**On the effective electron mass, volume per atom, band gap and density of crystals that contain lead**

Calculated values of the effective electron mass, volume per atom, band gap and density are given below for 11 crystals that contain lead. They were obtained with MS2, using VASP 6.6.1.

```
crystal     structure  electron mass (mₑ)  volume per atom (Å³)  band gap (eV)  density (g/cm³)
Mg5PbSe3S3         Cm                 1.0                  25.9            2.4              3.5
MgPbSe2        P6_3mc                 0.7                  31.8            1.4              5.1
CdPbS2          P-4m2                 0.4                  30.2            1.4              5.3
CdPbSe2         P-4m2                 0.3                  33.8            1.0              5.9
BaZr2PbO6        P4mm                 0.5                  14.6            3.2              7.1
CaSn2PbO6      P4/mmm                 0.3                  13.2            2.2              7.3
Ba2ZrPbO6        I4/m                 0.4                  15.2            2.4              7.3
NbPb2BiO6        Pmm2                 0.6                  16.8            1.5              8.0
BaSn2PbO6      P4/mmm                 0.2                  13.7            1.7              8.2
TiSnPb2O6       Fm-3m                 0.3                  12.7            2.7              8.8
Hf2SiPbO8          P2                 0.7                  11.2            2.4              8.9
```

The largest band gap in the table is found for BaZr2PbO6 (3.2 eV), and the smallest band gap for CdPbSe2 (1.0 eV). As a rule, though not without exceptions, the crystals with the larger band gaps are those with the smaller volumes per atom. Comparison of Mg5PbSe3S3 with BaSn2PbO6 shows a departure from this pattern. The band gap of Mg5PbSe3S3 is larger (2.4 eV compared with 1.7 eV), whereas its volume per atom is larger (25.9 Å³ compared with 13.7 Å³). The mean band gap is 2.3 eV among the 7 crystals that contain oxygen and 1.5 eV among the remaining ones.